## Crystals with the Heusler structure: formation energy, density and lattice parameter a

Formation energy, density and lattice parameter a of 7 crystals with the Heusler structure, from rev-vdW-DF2 calculations in VASP 6.6.1. Unlike the other columns, mean atomic mass follows directly from the formula.

| crystal | mean atomic mass (u) | formation energy (eV/atom) | density (g/cm³) | a (Å) |
|---|---|---|---|---|
| LiPd2Sn | 84.62 | -0.6509 | 8.97 | 6.3041 |
| BeFeCo2 | 45.68 | -0.1657 | 7.66 | 5.4123 |
| ZnCu2Pd | 74.72 | -0.1623 | 9.47 | 5.9397 |
| LiIn2Sn | 88.82 | -0.0881 | 5.87 | 7.3804 |
| FeRu2Sn | 94.17 | 0.0269 | 10.57 | 6.1860 |
| Cu2AgRh | 84.47 | 0.1252 | 10.31 | 6.0157 |
| CoRu2Sn | 94.95 | 0.1671 | 10.87 | 6.1446 |

- Of all entries, CoRu2Sn has the highest formation energy and LiPd2Sn the lowest formation energy, with 0.1671 eV/atom and -0.6509 eV/atom.
- Formation energy and density tend to rise together in this table.
- Against the trend, LiIn2Sn has a higher formation energy than LiPd2Sn, -0.0881 eV/atom against -0.6509 eV/atom, while its density of 5.87 g/cm³ is lower than the 8.97 g/cm³ of LiPd2Sn.